### Calculated formation energies of crystals that contain sulfur

Using GPAW 26.7.0 with PW91, I obtained the formation energies of 21 crystals that contain sulfur, listed in the table below. I derived the mean atomic mass from the chemical formula, not from the calculations.

```
crystal	formation energy (eV/atom)	mean atomic mass (u)
AlGaS3 (Cm)	-0.8266	39
K4SnS4 (P-43m)	-0.9871	45
LiSbS2 (P2_1/m)	-0.6839	48
AlGaIn2S6 (P-6m2)	-0.6275	52
Cr2SeS (P3m1)	-0.2848	54
Ni2SeS (P3m1)	-0.2793	57
BeCdSeS (R3m)	-0.7189	58
LiSbSeS (Pm)	-0.6483	60
MgCdSeS (R3m)	-1.0013	62
Zn4TeSeS2 (P3m1)	-0.6691	67
ZnCdSeS (R3m)	-0.7063	72
ZnCd2SeS2 (P3m1)	-0.6634	72
NaBiS2 (P4/mmm)	-0.6836	74
ZnSn2SeS2 (P3m1)	-0.4416	74
Cd2SeS (P3m1)	-0.6461	84
HfTl2As2S6 (P-3)	-0.6400	84
BaS (rock salt)	-2.1479	85
YPbPS (P4/mmm)	-1.0851	90
PbS (rock salt)	-0.5664	120
Lu4Se3S (Pm-3m)	-1.6025	121
Hg4TeSeS2 (P3m1)	-0.1745	134
```

The formation energy ranges from −2.1479 eV/atom for BaS to −0.1745 eV/atom for Hg4TeSeS2. The formation energy and the mean atomic mass do not appear to be related in any clear way here.